# Calculated values of defect formation energy and gap between filled and empty levels for a set of oxygen vacancies in crystals that contain oxygen

This table collects 13 oxygen vacancies in crystals that contain oxygen. Their defect formation energy and gap between filled and empty levels were calculated with VASP at the PBE level.

```
crystal	crystal structure	defect	defect formation energy (eV)	gap between filled and empty levels (eV)
LiNbGeO5	Pnma	O vacancy (site 1 of 4), cell of 31 atoms	3.2	2.8
BeSO4	I-4	O vacancy, cell of 29 atoms	3.0	5.7
NbVO5	Cm	O vacancy (next to 1 Nb and 2 V), cell of 27 atoms	2.3	0.1
MgZn2O3	Cm	O vacancy (site 4 of 6), cell of 35 atoms	3.7	1.9
SrCdAg4O4	C2	O vacancy (4-fold site), cell of 29 atoms	2.0	0.7
Mg5ZnO6	C2/m	O vacancy (next to 6 Mg), cell of 23 atoms	6.7	1.4
YZnAsO	P4/nmm	O vacancy, cell of 31 atoms	6.1	0.4
MgAlInO4	R3m	O vacancy (next to 1 Al and 3 Mg), cell of 27 atoms	6.2	0.4
Zn2CdO3	P3m1	O vacancy (site 4 of 6), cell of 35 atoms	3.2	0.6
ScNbPb2O6	Amm2	O vacancy (next to 2 Sc), cell of 29 atoms	4.7	1.1
ZrTiPb2O6	I4mm	O vacancy (next to 1 Zr), cell of 29 atoms	5.1	0.0
ScTaSi2O8	I-4m2	O vacancy (site 1 of 2), cell of 35 atoms	5.5	1.9
MgZn3O4	Cm	O vacancy (site 4 of 8), cell of 31 atoms	4.3	1.2
```

If you sort by gap between filled and empty levels, the O vacancy in BeSO4 comes out on top with 5.7 eV, while the O vacancy in ZrTiPb2O6 sits at the bottom with 0.0 eV. We see no clear connection between defect formation energy and gap between filled and empty levels across these crystals.